What follows is a table of 6 films that contain aluminium, each given with its density of states near the Fermi level and work function. None of these figures was measured: they come from calculations with PBEsol, carried out in Quantum ESPRESSO.

\begin{tabular}{lrrrr}
\hline
crystal & crystal structure & film & DOS within 0.2 eV of the Fermi level (states/eV per atom) & work function (eV) \\
\hline
Al6Ni(11-20) & R-3m & 5.6 Å & 0.4 & 4.24 \\
Al4Ni(110) & I4/m & 13.0 Å & 0.4 & 4.47 \\
TiAlNiRu(110) & P4mm & 10.7 Å & 0.4 & 4.58 \\
AlNi2As(010) & Pmc2\_1 & 16.7 Å & 0.4 & 4.69 \\
AlIr(110) & CsCl type & 4.2 Å & 0.7 & 5.07 \\
Al4Co2NiPt(110) & P4/mmm & 4.0 Å & 1.0 & 4.88 \\
\hline
\end{tabular}

A higher density of states near the Fermi level usually goes along with a larger work function, although the pattern is not strict. The trend fails for Al4Co2NiPt(110) against AlIr(110): Al4Co2NiPt(110) leads in density of states near the Fermi level (1.0 states/eV per atom against 0.7 states/eV per atom), but its work function is smaller (4.88 eV against 5.07 eV). Among these crystals, AlIr(110) has the largest work function, at 5.07 eV, and Al6Ni(11-20) the smallest, at 4.24 eV.